### The maximum atomic spin moment and work function of films with (010) faces

For 7 films with (010) faces we compute the maximum atomic spin moment and work function with revPBE, using SIESTA, and collect the results in the table below. All structures enter these calculations after a prior relaxation with PBEsol.

| crystal | crystal structure | film | max. spin moment of an atom (μB) | work function (eV) |
|---|---|---|---|---|
| Mn2CoNiP2(010) | P2_1/m | 3.4 Å | 3.18 | 4.24 |
| Mn2CrFeAs4(010) | – | 12 Å, Fe at the surface | 2.33 | 3.40 |
| CoCu3Ag(010) | Imm2 | 3.6 Å | 1.85 | 4.28 |
| Mn2CrMoAs4(010) | – | 12 Å, Mo at the surface | 2.07 | 2.93 |
| MnCrAs2(010) | – | 12 Å, Cr at the surface | 3.16 | 3.28 |
| Nb2VWO8(010) | Cmm2 | 10.2 Å | 1.95 | 3.99 |
| VMn2CrAs4(010) | – | 12 Å, V at the surface | 2.03 | 2.98 |

Mn2CoNiP2(010) shows the largest maximum atomic spin moment in the table (3.18 μB), while CoCu3Ag(010) shows the smallest (1.85 μB). Knowing the work function of a crystal in this table tells little about its maximum atomic spin moment. The work function hardly separates Mn2CoNiP2(010) from CoCu3Ag(010) (4.24 eV against 4.28 eV), but the maximum atomic spin moment does: 3.18 μB for Mn2CoNiP2(010), 1.85 μB for CoCu3Ag(010).